Calculated maximum atomic spin moment and density of states near the Fermi level: films that contain chromium

This table covers 14 films that contain chromium. For each crystal it gives maximum atomic spin moment and density of states near the Fermi level, as calculated with PBE in SIESTA 5.4.2. The crystal structures had been relaxed beforehand with PBEsol.

\begin{tabular}{lrrrr}
\hline
crystal & crystal structure & film & max. spin moment of an atom (μB) & DOS within 0.2 eV of the Fermi level (states/eV per atom) \\
\hline
Cr3Te2Se(11-20) & P-6m2 & 5.7 Å & 4.3 & 0.35 \\
MnCrTe2(10-10) & P-3m1 & 3.5 Å & 4.1 & 0.66 \\
CrSb2(001) & Pnnm & 4.7 Å & 3.9 & 0.46 \\
MnCrNiPd(110) & – & 8 Å, Cr at the surface & 3.6 & 1.07 \\
CrSn2(0001) & P6\_222 & 12.4 Å & 3.6 & 0.70 \\
CrFeTe2(10-10) & P-3m1 & 3.5 Å & 3.5 & 0.57 \\
CrPtTe4(10-10) & P-3m1 & 13.7 Å & 3.2 & 0.48 \\
TaCrO4(010) & Cmmm & 13.1 Å & 2.8 & 0.12 \\
TiCrN2(110) & P4/mmm & 8.3 Å & 2.6 & 0.34 \\
Nb2CrCN2(001) & Immm & 18.4 Å & 2.3 & 0.45 \\
CrO2(100) & P4\_2/mnm & 11.0 Å & 2.2 & 0.34 \\
CrFeSi2(001) & P2\_1 & 13.5 Å & 1.9 & 0.76 \\
Sr2CrO4(001) & I4/mmm & 18.8 Å & 1.7 & 0.38 \\
CrW2MoN4(010) & Cm & 7.1 Å & 1.6 & 0.57 \\
\hline
\end{tabular}

Of the crystals in the table, MnCrNiPd(110) has the highest density of states near the Fermi level, at 1.07 states/eV per atom. The lowest density of states near the Fermi level belongs to TaCrO4(010), at 0.12 states/eV per atom. In this table the maximum atomic spin moment and the density of states near the Fermi level show no clear relation. The 3 crystals that contain oxygen have a mean density of states near the Fermi level of 0.28 states/eV per atom. For the others the mean is 0.58 states/eV per atom.